Distance to the site's neighbours, substitution energy and change in volume per atom for mercury-doped crystals

We calculated the distance to the site's neighbours, substitution energy and change in volume per atom of 16 mercury-doped crystals with r2SCAN, using VASP 6.6.1, and the results are listed below.

```
crystal,crystal structure,defect,mean distance to neighbours (Å),substitution energy (eV),change in volume (%)
InN,wurtzite,"Hg-doped, cell of 36 atoms",2.30,3.79,0.7
AlIn2N3,P3m1,"Hg-doped, cell of 24 atoms",2.31,5.74,3.8
YAlN2,R-3m,"Hg-doped, cell of 28 atoms",2.41,6.49,-0.6
Na3BiO4,P2/c,"Hg-doped, cell of 32 atoms",2.43,3.14,2.7
YScInN3,P3m1,"Hg-doped, cell of 24 atoms",2.44,3.54,1.0
BPS4,I-4,"Hg-doped, cell of 30 atoms",2.48,2.45,6.1
MgCd2S3,P6_3mc,"Hg-doped, cell of 36 atoms",2.56,1.24,0.1
InAgSe2,I-42d,"Hg-doped, cell of 40 atoms",2.67,1.83,-0.2
AlCdAsSe,R3m,"Hg-doped, cell of 28 atoms",2.67,2.44,1.7
ZnCd3Se4,P-43m,"Hg-doped, cell of 32 atoms",2.68,1.17,1.6
Li2GaIr,F-43m,"Hg-doped, cell of 32 atoms",2.68,1.60,2.4
Ga3AgAs2Se2,P-4m2,"Hg-doped, cell of 32 atoms",2.71,0.93,1.8
AlAgTe2,I-42d,"Hg-doped, cell of 32 atoms",2.82,1.66,1.0
In2Pt,antifluorite,"Hg-doped, cell of 24 atoms",2.83,0.85,0.2
InAuSb2,P3m1,"Hg-doped, cell of 36 atoms",2.87,-0.03,1.1
LaTl3,Cu3Au type,"Hg-doped, cell of 32 atoms",3.42,0.04,-0.3
```

Hg-doped YAlN2 comes out on top in substitution energy, at 6.49 eV, while Hg-doped InAuSb2 sits at the bottom with -0.03 eV. If you compare pairs of crystals, the one with the larger distance to the site's neighbours mostly has the lower substitution energy. Compare Hg-doped AlAgTe2 with Hg-doped ZnCd3Se4: Hg-doped AlAgTe2 has a larger distance to the site's neighbours (2.82 Å versus 2.68 Å), and still its substitution energy of 1.66 eV is higher than the 1.17 eV of Hg-doped ZnCd3Se4.